# Mean nearest-neighbour distance and maximum atomic spin moment of crystals that contain sulfur

All values of mean nearest-neighbour distance and maximum atomic spin moment in this table come from PBE calculations performed with the unnamed code on 7 crystals that contain sulfur.

```
crystal	structure	mean nearest-neighbour distance (Å)	max. spin moment of an atom (μB)
NiCu2S3	P-6m2	2.19	0.24
GaMo4S8	F-43m	2.34	0.14
Cr2S3	R-3	2.38	2.45
Mn2Hg2SeS3	R3m	2.47	4.13
VPbS3	P6_3/mmc	2.55	0.53
MnS	R-3m	2.57	4.09
RbKDy2S4	C2/m	2.89	4.81
```

There is a general tendency for the mean nearest-neighbour distance to be larger where the maximum atomic spin moment is larger. One deviation concerns NiCu2S3 and GaMo4S8, where the maximum atomic spin moment is larger for NiCu2S3 (0.24 μB, compared with 0.14 μB for GaMo4S8) but the mean nearest-neighbour distance of NiCu2S3 (2.19 Å) is smaller than that of GaMo4S8 (2.34 Å). The smallest maximum atomic spin moment is found for GaMo4S8 (0.14 μB), the largest maximum atomic spin moment for RbKDy2S4 (4.81 μB).